Here are calculated band gaps for 7 crystals of space group Cmmm. The calculations were done with PBEsol in SIESTA 5.4.2. Structure relaxation was done earlier with PBE, and I kept those structures here. Mean atomic masses are not from the calculations but from the formulas.

```
crystal	band gap (eV)	mean atomic mass (u)
Ba3Ti2SnO9	2.22	51.36
TaBiO4	1.81	75.65
FeSbS4	0.00	50.97
TaAsO4	0.92	53.31
TaSbO4	0.94	61.12
Al7Pt	0.00	47.99
TaPO4	0.00	45.99
```

- I find a steady rise in band gap along TaPO4 0.00 eV, TaAsO4 0.92 eV, TaSbO4 0.94 eV, TaBiO4 1.81 eV, as one element moves down its group.
- Crystals with a higher mean atomic mass mostly have a larger band gap as well, though not in every case.
- One exception is TaSbO4: its mean atomic mass is higher than that of Ba3Ti2SnO9 (61.12 u against 51.36 u), yet its band gap is smaller (0.94 eV against 2.22 eV).
- I would not tell Ba3Ti2SnO9 and FeSbS4 apart by mean atomic mass (51.36 u and 50.97 u), but their band gap values, 2.22 eV and 0.00 eV, differ clearly.

Band gaps calculated with PBEsol are usually smaller than measured ones.